### Crystals that contain nitrogen: calculated formation energy and volume per atom

Calculated values of formation energy and volume per atom are reported here for 19 crystals that contain nitrogen. They were obtained with SevenNet at the SevenNet-l3i5 level.

| crystal | structure | formation energy (eV/atom) | volume per atom (Å³) |
|---|---|---|---|
| Fe4N | Pm-3m | −0.0594 | 10.121 |
| Ga5As2PN2 | Cm | −0.1718 | 17.521 |
| Al2Ga4As3N3 | P3m1 | −0.2189 | 16.886 |
| Ga2InBN4 | Pm | −0.2385 | 11.217 |
| NbCrCN | P4/mmm | −0.3482 | 10.184 |
| YGaIn2N4 | Cm | −0.4048 | 15.493 |
| CrN | rock salt | −0.4255 | 8.981 |
| NbMoN2 | P3m1 | −0.6981 | 10.693 |
| Sc3Ga3In2N8 | Pm | −0.7517 | 13.836 |
| HfMoCN | R3m | −0.7587 | 11.229 |
| ZrMoN2 | P-6 | −0.8276 | 11.868 |
| La3InN | Pm-3m | −0.9000 | 27.196 |
| Si3N4 | P6_3/m | −1.1366 | 10.614 |
| Y2ScInN4 | R3m | −1.2656 | 13.573 |
| Y2ScInN4 | C2/m | −1.2750 | 13.514 |
| Sc4InN5 | C2/m | −1.4969 | 11.820 |
| ZrTi4V2N7 | R3m | −1.5284 | 9.720 |
| Zr2TiN3 | P-3m1 | −1.6886 | 11.397 |
| YSc2N3 | P2/m | −1.8159 | 12.696 |

Fe4N shows the highest formation energy of all entries, −0.0594 eV/atom. At the other end of the range lies YSc2N3, with −1.8159 eV/atom. The data do not reveal any clear connection between the formation energy and the volume per atom. The mean formation energy is −0.3571 eV/atom for the 5 crystals that contain gallium and −1.0160 eV/atom for those that do not.